### Calculated mean nearest-neighbour distance and density for crystals of space group Amm2

The table below lists the mean nearest-neighbour distance and density of 11 crystals of space group Amm2, calculated with SevenNet-l3i5 in SevenNet.

```
crystal	mean nearest-neighbour distance (Å)	density (g/cm³)
Zr2HfRuN2	2.16	9.1
Mg14SiAs	2.97	2.1
Ba2TiSnO6	2.15	6.3
KScZr2O6	2.11	4.1
Cr3Fe3Ge2	2.45	8.1
Mg2CrMoO8	1.78	3.4
KNa2S3	2.55	1.9
TiPdSi4	2.50	5.1
Sr2HfTiO6	2.09	6.1
CsB3C5	1.67	2.7
KYTi2O6	2.02	4.4
```

No crystal here exceeds Zr2HfRuN2 in density, and none falls below KNa2S3, whose value of 1.9 g/cm³ compares with 9.1 g/cm³ for Zr2HfRuN2. No consistent pattern links the density to the mean nearest-neighbour distance among these crystals. The crystals KNa2S3 and TiPdSi4 have nearly the same mean nearest-neighbour distance, 2.55 Å and 2.50 Å, but their density differs clearly, at 1.9 g/cm³ and 5.1 g/cm³. Whether every one of these crystals can be synthesised is not something these calculations reveal, and some are known only as hypothetical structures.